# Band gaps of crystals that contain selenium

We calculated the band gaps for 13 crystals that contain selenium, using mTASK in VASP, and collected the results in the table that follows. All crystal structures had been relaxed with r2SCAN+D3(BJ) before these calculations were run. The mean atomic mass column is different from the others, since it comes straight from the formula rather than from any calculation.

```json
[
  {"crystal": "H3Se2C4NO (P-1)", "mean atomic mass (u)": 21.7, "band gap (eV)": 1.3},
  {"crystal": "HfSe2 (CdI2 type)", "mean atomic mass (u)": 112.1, "band gap (eV)": 1.4},
  {"crystal": "NiSe2 (P6_3mc)", "mean atomic mass (u)": 72.2, "band gap (eV)": 0.0},
  {"crystal": "BSe (R-3m)", "mean atomic mass (u)": 44.9, "band gap (eV)": 3.0},
  {"crystal": "BSe (P-3m1)", "mean atomic mass (u)": 44.9, "band gap (eV)": 3.0},
  {"crystal": "MoSeS (P-3m1)", "mean atomic mass (u)": 69.0, "band gap (eV)": 0.7},
  {"crystal": "MoSe2 (P6_3/mmc)", "mean atomic mass (u)": 84.6, "band gap (eV)": 1.3},
  {"crystal": "Se2C (Pnma)", "mean atomic mass (u)": 56.7, "band gap (eV)": 3.1},
  {"crystal": "HgSe (Pnma)", "mean atomic mass (u)": 139.8, "band gap (eV)": 1.8},
  {"crystal": "MoSeS (P-6m2)", "mean atomic mass (u)": 69.0, "band gap (eV)": 0.7},
  {"crystal": "GaSe (P6_3/mmc)", "mean atomic mass (u)": 74.3, "band gap (eV)": 2.3},
  {"crystal": "Hg2SeS (P2_1/m)", "mean atomic mass (u)": 128.1, "band gap (eV)": 2.0},
  {"crystal": "PH2SeC8F3 (P-1)", "mean atomic mass (u)": 17.7, "band gap (eV)": 1.9}
]
```

If you run down the column, Se2C has the largest band gap at 3.1 eV, and NiSe2 has the smallest at 0.0 eV. Knowing the band gap of a crystal here doesn't tell you much about its mean atomic mass, since the two aren't related in any obvious way. The mean band gap is 0.9 eV for the 3 crystals that contain molybdenum and 2.0 eV for all the rest.